The table lists the Fermi velocity and density of states near the Fermi level of 19 crystals of three elements, calculated with PBE in GPAW. The mean atomic mass comes from the chemical formula, not from the calculations.

```
crystal,structure,mean Fermi velocity (×10⁵ m/s),DOS within 0.2 eV of the Fermi level (states/eV per atom),mean atomic mass (u)
NbMnBi2,P-3m1,2.757,0.54,141
InIrAs,half-Heusler,5.960,0.51,127
TlAuO2,R-3m,3.186,0.30,108
InCuSn,P3m1,10.639,0.35,99
TaWN2,P-3m1,5.905,0.42,98
ZrRu2Mo,P4/mmm,3.023,1.26,97
V2WMo,Heusler,5.871,0.75,95
MnCrSb2,P-3m1,4.449,0.57,88
Zn2CuAg,P4/mmm,11.987,0.25,76
MnNi2Sb,Heusler,4.386,0.58,74
TiTaSi2,P-6m2,6.336,0.45,71
MnNi2Pd,I4/mmm,2.038,1.38,70
Zr2SeN,P4/mmm,7.074,0.61,69
AlCuAg,Imm2,10.894,0.23,66
ZrTiC,R3m,3.161,0.57,50
AlCoCu,half-Heusler,2.569,1.05,50
TiNbAl2,Pmmm,3.829,0.67,49
TiAlNi2,Heusler,3.047,0.87,48
VCrP2,Imm2,2.804,0.62,41
```

Crystals with a higher Fermi velocity mostly have a lower density of states near the Fermi level. Zr2SeN and TlAuO2 run against this tendency: Zr2SeN has the higher Fermi velocity (7.074 ×10⁵ m/s against 3.186 ×10⁵ m/s), yet its density of states near the Fermi level is higher, 0.61 states/eV per atom against 0.30 states/eV per atom. Another case runs against the trend. V2WMo has a higher Fermi velocity than NbMnBi2, 5.871 ×10⁵ m/s against 2.757 ×10⁵ m/s, but its density of states near the Fermi level of 0.75 states/eV per atom is higher than the 0.54 states/eV per atom of NbMnBi2.